# Poisson's ratio and Debye temperature of crystals that contain silicon, a worked exercise

The Poisson's ratio and Debye temperature of 9 crystals that contain silicon appear in the table that follows. They come from calculations with PBEsol, carried out in the unnamed plane-wave code. We should add that the mean atomic mass comes from the formula of each crystal rather than from the calculations.

| crystal | structure | Poisson's ratio | elastic Debye temperature (K) | mean atomic mass (u) |
|---|---|---|---|---|
| Cu2HgSiS4 | I-42m | 0.34 | 299.9 | 60.5 |
| TaWSiC | P3m1 | 0.30 | 430.0 | 101.2 |
| Ru2SiGe | P4/mmm | 0.32 | 462.5 | 75.7 |
| TiMo2SiC4 | P3m1 | 0.38 | 463.8 | 39.5 |
| TiNi6Si4 | P-6m2 | 0.33 | 511.9 | 46.6 |
| Si4GeC | P3m1 | 0.28 | 514.7 | 32.8 |
| MnCo2Si | Heusler | 0.29 | 592.2 | 50.2 |
| SnSiO4 | P-42_1m | 0.26 | 720.9 | 35.1 |
| HfSi7C8 | Pm | 0.25 | 789.5 | 29.4 |

Looking down the Debye temperature column, the values run from 299.9 K for Cu2HgSiS4 up to 789.5 K for HfSi7C8. Crystals with a higher Debye temperature tend, on the whole, to have a lower mean atomic mass. This does not hold for every pair. Although the Debye temperature of MnCo2Si (592.2 K) is higher than that of TiMo2SiC4 (463.8 K), the mean atomic mass of MnCo2Si is higher: 50.2 u against 39.5 u. Ru2SiGe and TiMo2SiC4 have almost the same Debye temperature, 462.5 K and 463.8 K, but clearly different mean atomic masses: 75.7 u and 39.5 u.